# Calculated density and volume per atom for crystals that contain titanium

Here we list density and volume per atom for 15 crystals that contain titanium. The calculations used PET-OMat-S+D3(BJ) and were run in UPET.

```json
[
  {"crystal": "Hf2TiS6", "structure": "C2/m", "density (g/cm³)": 5.37, "volume per atom (Å³)": 20.536},
  {"crystal": "HfTiS4", "structure": "C2/c", "density (g/cm³)": 4.93, "volume per atom (Å³)": 19.910},
  {"crystal": "Cs2TiF6", "structure": "P-3m1", "density (g/cm³)": 4.19, "volume per atom (Å³)": 18.842},
  {"crystal": "TiNiSn", "structure": "half-Heusler", "density (g/cm³)": 7.39, "volume per atom (Å³)": 16.867},
  {"crystal": "Ba2ZrTiO6", "structure": "P4/mmm", "density (g/cm³)": 6.10, "volume per atom (Å³)": 13.882},
  {"crystal": "Ba2ZrTiO6", "structure": "Fm-3m", "density (g/cm³)": 6.12, "volume per atom (Å³)": 13.839},
  {"crystal": "Sr2TiO4", "structure": "I4/mmm", "density (g/cm³)": 5.00, "volume per atom (Å³)": 13.633},
  {"crystal": "Zr2HfTiO8", "structure": "Cm", "density (g/cm³)": 5.48, "volume per atom (Å³)": 13.566},
  {"crystal": "ZrTiPb2O6", "structure": "Imm2", "density (g/cm³)": 7.96, "volume per atom (Å³)": 13.545},
  {"crystal": "ZrTiO4", "structure": "P2/c", "density (g/cm³)": 4.34, "volume per atom (Å³)": 12.940},
  {"crystal": "MgZrTiO5", "structure": "Cmc2_1", "density (g/cm³)": 4.05, "volume per atom (Å³)": 12.479},
  {"crystal": "Ti2CO2", "structure": "I-4m2", "density (g/cm³)": 3.83, "volume per atom (Å³)": 12.113},
  {"crystal": "SrCaTi2O6", "structure": "P4/mmm", "density (g/cm³)": 4.51, "volume per atom (Å³)": 11.764},
  {"crystal": "Zr2HfTiO8", "structure": "P-42m", "density (g/cm³)": 6.84, "volume per atom (Å³)": 10.852},
  {"crystal": "TiGeO4", "structure": "I4_1/a", "density (g/cm³)": 5.32, "volume per atom (Å³)": 9.589}
]
```

Knowing the volume per atom of a crystal here does not help predict its density. Density is the mean atomic mass divided by the volume per atom. With mass in u and volume in Å³, multiply by 1.6605 to get g/cm³. The volume per atom is almost equal for Zr2HfTiO8 (Cm) and ZrTiPb2O6, at 13.566 Å³ and 13.545 Å³. The density is not: 5.48 g/cm³ for Zr2HfTiO8 (Cm), 7.96 g/cm³ for ZrTiPb2O6. The density is highest for ZrTiPb2O6 and lowest for Ti2CO2. The values are 7.96 g/cm³ and 3.83 g/cm³.